### Calculated formation energy and density of states near the Fermi level of crystals of space group C2/m that contain gallium

The following table gives 14 crystals of space group C2/m that contain gallium together with their formation energy and density of states near the Fermi level, as obtained from PBE calculations run in CP2K 2026.2.

| crystal | formation energy (eV/atom) | DOS within 0.2 eV of the Fermi level (states/eV per atom) |
|---|---|---|
| Al3Ga2 | 0.0422 | 0.400 |
| TaGa6W | 0.0255 | 0.447 |
| GaAuTe2 | -0.1148 | 0.533 |
| TiGa6W | -0.1229 | 0.286 |
| HfGa6W | -0.1288 | 0.360 |
| GaAuS2 | -0.1630 | 0.293 |
| GaAuSe2 | -0.1694 | 0.435 |
| TaNbGa6 | -0.2217 | 0.182 |
| NbVGa6 | -0.2225 | 0.230 |
| Ga4Ni3 | -0.2713 | 0.478 |
| NaLaGa8 | -0.3213 | 0.226 |
| TiNbGa6 | -0.3403 | 0.282 |
| HfNbGa6 | -0.3579 | 0.227 |
| Cr2GaAuO4 | -1.4918 | 0.149 |

Of all the crystals in the table, Al3Ga2 has the highest formation energy, at 0.0422 eV/atom, and Cr2GaAuO4 the lowest formation energy, at -1.4918 eV/atom. If you sort the table by density of states near the Fermi level, you will find that a higher density of states near the Fermi level generally means a higher formation energy.

Ga4Ni3 and TiGa6W are an example that does not fit. Although the density of states near the Fermi level of Ga4Ni3 is higher (0.478 states/eV per atom, versus 0.286 states/eV per atom for TiGa6W), its formation energy is lower (-0.2713 eV/atom, versus -0.1229 eV/atom). Another exception is found with TiNbGa6 and TaNbGa6. TiNbGa6 has the higher density of states near the Fermi level of the two (0.282 states/eV per atom against 0.182 states/eV per atom), yet its formation energy is lower than that of TaNbGa6 (-0.3403 eV/atom against -0.2217 eV/atom). Compare GaAuS2 -0.1630 eV/atom, GaAuSe2 -0.1694 eV/atom, GaAuTe2 -0.1148 eV/atom. These crystals differ in one element only, taken from successive periods of the same group, yet the formation energy does not move steadily one way.